Here are 13 crystals of four elements with their mean nearest-neighbour distance, density and formation energy. The values come from PBE calculations run in VASP 6.6.1. The mean atomic mass doesn't come out of the calculations at all. It is fixed by the formula.

<table>
<tr><th>crystal</th><th>mean nearest-neighbour distance (Å)</th><th>mean atomic mass (u)</th><th>density (g/cm³)</th><th>formation energy (eV/atom)</th></tr>
<tr><td>Fe2CuAuSb2 (P-4m2)</td><td>2.6806</td><td>102.62</td><td>9.97</td><td>0.1949</td></tr>
<tr><td>WMoSi2Ge2 (Cmmm)</td><td>2.6446</td><td>80.20</td><td>9.17</td><td>-0.1896</td></tr>
<tr><td>Sr2HfTaO6 (P4/mmm)</td><td>2.2118</td><td>63.07</td><td>7.59</td><td>-3.1091</td></tr>
<tr><td>CaZrPd6Si4 (P6/mmm)</td><td>2.5956</td><td>73.51</td><td>7.28</td><td>-0.6057</td></tr>
<tr><td>Sr2CaHf2O7 (I4mm)</td><td>2.1719</td><td>57.02</td><td>6.47</td><td>-3.2599</td></tr>
<tr><td>ZnGa4CdO8 (C2/m)</td><td>1.9609</td><td>41.76</td><td>6.11</td><td>-1.5998</td></tr>
<tr><td>In2Cu2Te3S (C2)</td><td>2.4930</td><td>96.45</td><td>5.59</td><td>-0.3107</td></tr>
<tr><td>Mg2Mn2Te3Se (P3m1)</td><td>2.8766</td><td>77.53</td><td>5.27</td><td>-0.5112</td></tr>
<tr><td>Ti2NbSnO8 (Imm2)</td><td>1.9971</td><td>36.28</td><td>5.20</td><td>-2.5622</td></tr>
<tr><td>YInGe2O7 (C2)</td><td>1.8514</td><td>41.91</td><td>5.01</td><td>-2.1251</td></tr>
<tr><td>ZrHfTi2S8 (C2/m)</td><td>2.4678</td><td>51.83</td><td>3.97</td><td>-1.4002</td></tr>
<tr><td>KScTi2O6 (Amm2)</td><td>1.9678</td><td>27.58</td><td>3.72</td><td>-2.9010</td></tr>
<tr><td>LiTi4CuS8 (F-43m)</td><td>2.3367</td><td>37.03</td><td>3.36</td><td>-1.2597</td></tr>
</table>

Broadly, the crystals with a higher mean atomic mass are the ones with a larger mean nearest-neighbour distance, though there are exceptions. One exception is YInGe2O7 compared with Ti2NbSnO8: the mean atomic mass of YInGe2O7 is higher (41.91 u against 36.28 u), but its mean nearest-neighbour distance is smaller, at 1.8514 Å against 1.9971 Å. The largest mean nearest-neighbour distance here belongs to Mg2Mn2Te3Se, at 2.8766 Å. The smallest mean nearest-neighbour distance belongs to YInGe2O7, at 1.8514 Å.